## Computed minimum direct gap and minimum optical phonon frequency for a set of crystals that contain sodium

The following values of minimum direct gap and minimum optical phonon frequency for 10 crystals that contain sodium are calculated, not measured. The calculations used PW91 as implemented in SIESTA.

```json
[
  {"crystal": "NaLiCu2Se2 (P4mm)", "minimum direct gap (eV)": 0.37, "min. optical phonon at Γ (cm⁻¹)": 74},
  {"crystal": "Na3P (P6_3/mmc)", "minimum direct gap (eV)": 0.44, "min. optical phonon at Γ (cm⁻¹)": -102},
  {"crystal": "Na3P (Fm-3m)", "minimum direct gap (eV)": 0.55, "min. optical phonon at Γ (cm⁻¹)": 114},
  {"crystal": "Na3CuBr4 (P-43m)", "minimum direct gap (eV)": 1.93, "min. optical phonon at Γ (cm⁻¹)": -35},
  {"crystal": "Na3CuCl4 (P-43m)", "minimum direct gap (eV)": 2.01, "min. optical phonon at Γ (cm⁻¹)": 22},
  {"crystal": "Na3CuI4 (P-43m)", "minimum direct gap (eV)": 2.36, "min. optical phonon at Γ (cm⁻¹)": 20},
  {"crystal": "NaLiS (half-Heusler)", "minimum direct gap (eV)": 3.07, "min. optical phonon at Γ (cm⁻¹)": 231},
  {"crystal": "Na3BrCl2 (P-6m2)", "minimum direct gap (eV)": 3.99, "min. optical phonon at Γ (cm⁻¹)": 19},
  {"crystal": "Na3LiI4 (P-43m)", "minimum direct gap (eV)": 4.02, "min. optical phonon at Γ (cm⁻¹)": -28},
  {"crystal": "Na3LiBr4 (P-43m)", "minimum direct gap (eV)": 4.41, "min. optical phonon at Γ (cm⁻¹)": -35}
]
```

Na3LiBr4 has the largest minimum direct gap in the table, at 4.41 eV, while NaLiCu2Se2 has the smallest, at 0.37 eV. The minimum direct gap and the minimum optical phonon frequency do not appear to be related in any consistent way here. Going down the group for one element, as in Na3CuCl4 2.01 eV, Na3CuBr4 1.93 eV, Na3CuI4 2.36 eV, the minimum direct gap changes direction along the way. Imaginary frequencies are listed here as negative numbers, and any such entry means that this form of the structure is not stable.